# Single layers: minimum direct gap and energy above the bulk

Below are 13 single layers. Their minimum direct gap and energy above the bulk were calculated with rVV10. The program was VASP.

```
crystal      minimum direct gap (eV)  energy above the bulk (J/m²)
Ge3SnSe2S2                       1.4                          0.51
Sb2Se3                           0.8                          0.50
WMoTe3S                          1.1                          0.46
AuHO2                            1.7                          0.46
MoTeS                            1.3                          0.43
ScBiSb2Te6                       1.1                          0.42
BN                               4.7                          0.40
PtSn2Se3S3                       1.1                          0.40
GeSbTe3                          1.1                          0.39
Pt2Sn2Se5S3                      1.4                          0.39
CdSnSeS                          1.0                          0.38
Sn4TeS7                          0.7                          0.36
InBiI2Br4                        2.2                          0.23
```

No crystal in the table has a minimum direct gap above that of BN, which is 4.7 eV. No crystal has one below that of Sn4TeS7, which is 0.7 eV. Compare the minimum direct gap with the energy above the bulk. No clear pattern appears.